Calculated density of states near the Fermi level and density of crystals of space group P4/mmm

Listed: density of states near the Fermi level and density of 16 crystals of space group P4/mmm, computed with AM05 in VASP. The mean atomic mass is not a calculated result. It follows from the formula.

```
crystal     DOS within 0.2 eV of the Fermi level (states/eV per atom)  density (g/cm³)  mean atomic mass (u)
TaAlIr2                                                         0.417             17.0                 148.1
TaAlPt2                                                         0.649             16.6                 149.5
HfWN2                                                           0.496             15.4                  97.6
WMoN2                                                           0.658             12.9                  77.0
Ga2PdPt                                                         0.349             12.6                 110.2
ZnNiRu2                                                         1.270             10.8                  81.6
Al5RuW2                                                         0.557              8.6                  75.5
TiNbPb2O6                                                       0.240              8.5                  65.1
In2Ag                                                           0.327              8.4                 112.5
InPbSe2                                                         0.321              7.4                 120.0
TiNbAl2Ni4                                                      0.836              7.0                  53.7
InPbS2                                                          0.290              6.6                  96.5
Al3Cu2Ru                                                        0.197              6.6                  51.5
La2Y2O                                                          1.184              6.3                  94.3
KScRu2O6                                                        0.590              5.6                  38.2
Y2Sc2O                                                          1.095              4.5                  56.7
```

No consistent trend links the mean atomic mass to the density of states near the Fermi level across these crystals. The density of states near the Fermi level ranges from 0.197 states/eV per atom for Al3Cu2Ru to 1.270 states/eV per atom for ZnNiRu2. The mean density of states near the Fermi level is 0.284 states/eV per atom for the 3 crystals that contain lead and 0.663 states/eV per atom for all others.